## Point defects in crystals that contain aluminium: maximum shift of a host atom, outward shift of the neighbours and defect formation energy

Below are maximum shift of a host atom, outward shift of the neighbours and defect formation energy for 18 point defects in crystals that contain aluminium. The values come from MACE-MPA-0 calculations run in MACE 0.3.16.

\begin{tabular}{lrrrrr}
\hline
crystal & crystal structure & defect & max. shift of a host atom (Å) & mean outward shift of neighbours (Å) & defect formation energy (eV) \\
\hline
Zr10Al6O & P-31m & Al vacancy, cell of 33 atoms & 0.411 & 0.0 & 2.2 \\
GaAlP2 & P3m1 & P vacancy (next to 1 Al and 3 Ga), cell of 35 atoms & 0.392 & -0.3 & 3.0 \\
Al4AsP3 & Pm & Al vacancy (site 8 of 8), cell of 31 atoms & 0.374 & -0.2 & 3.7 \\
HfTiAl4O10 & Amm2 & Al vacancy (site 1 of 2), cell of 47 atoms & 0.281 & 0.2 & 10.7 \\
GaAlN2 & Cm & Ga vacancy (site 1 of 3), cell of 35 atoms & 0.237 & 0.2 & 6.4 \\
AlGaIn2O6 & P-6m2 & Al-on-In antisite, cell of 30 atoms & 0.199 & -0.2 & -2.8 \\
AlGa2InO6 & Cm & In-on-Ga antisite (site 2 of 2), cell of 30 atoms & 0.189 & 0.2 & 1.4 \\
Al6InP7 & R3m & Al vacancy (site 3 of 6), cell of 41 atoms & 0.172 & -0.1 & 4.0 \\
Sc3AlN4 & P4/mmm & Sc vacancy (site 2 of 2), cell of 31 atoms & 0.162 & 0.1 & 8.3 \\
Al2Ga3InP6 & P3m1 & In-on-Ga antisite (site 2 of 3), cell of 36 atoms & 0.139 & 0.1 & 0.5 \\
Ga3AlN4 & Amm2 & N vacancy (next to 4 Ga), cell of 31 atoms & 0.119 & -0.1 & 3.3 \\
Al2GaInP4 & Pm & P-on-Ga antisite, cell of 32 atoms & 0.117 & -0.1 & 2.2 \\
Al2In2AsP3 & Cm & P-on-Al antisite (next to 2 As and 2 P), +0.5\% biaxial strain in the (001) plane, cell of 32 atoms & 0.114 & -0.1 & 2.3 \\
Al3CuPt & P3m1 & Cu-on-Al antisite (next to 6 Al, 3 Cu and 2 Pt), cell of 30 atoms & 0.113 & 0.0 & 0.5 \\
Ti4Al2WC3 & R3m & Ti vacancy (site 3 of 4), cell of 39 atoms & 0.071 & 0.1 & 4.5 \\
AlGa3O6 & R3 & Ga-on-Al antisite, cell of 40 atoms & 0.069 & 0.1 & 3.0 \\
YAl2 & cubic Laves & Al vacancy, cell of 23 atoms & 0.042 & 0.0 & 0.9 \\
NbAl3 & I4/mmm & Al-on-Nb antisite, cell of 36 atoms & 0.026 & 0.0 & 3.3 \\
\hline
\end{tabular}

Across these crystals, maximum shift of a host atom does not follow defect formation energy in any clear way. The maximum shift of a host atom ranges from 0.026 Å for the Al-on-Nb antisite in NbAl3 to 0.411 Å for the Al vacancy in Zr10Al6O.

The defects are neutral. Their energies refer to atoms exchanged with the pure elements.